# Formation energy, density and lattice parameter a of crystals of space group R3m that contain selenium

For 7 crystals of space group R3m that contain selenium, we collect here the formation energy, density and lattice parameter a as obtained from PBEsol+D3(BJ) calculations carried out in VASP.

```
crystal,formation energy (eV/atom),density (g/cm³),a (Å)
BiSbTe2Se,-0.21,7.593,4.1917
In2TeSe,-0.30,6.007,4.1121
In2SeS,-0.50,5.434,3.8893
AlAgSe2,-0.34,5.089,4.0619
AlCuSe2,-0.45,4.952,3.9233
Al2TeSe,-0.38,4.140,3.8555
LiAlSe2,-0.90,3.654,3.9229
```

At one end of the range stands BiSbTe2Se, with a density of 7.593 g/cm³, and at the other LiAlSe2, with 3.654 g/cm³. Crystals with a higher formation energy tend to have a higher density as well.

Not every pair follows this pattern. Although Al2TeSe has a higher formation energy than In2SeS, −0.38 eV/atom versus −0.50 eV/atom, its density of 4.140 g/cm³ is lower than that of In2SeS, which is 5.434 g/cm³. If we separate the 4 crystals that contain aluminium from the rest, their mean density is 4.459 g/cm³, against 6.345 g/cm³ for the others.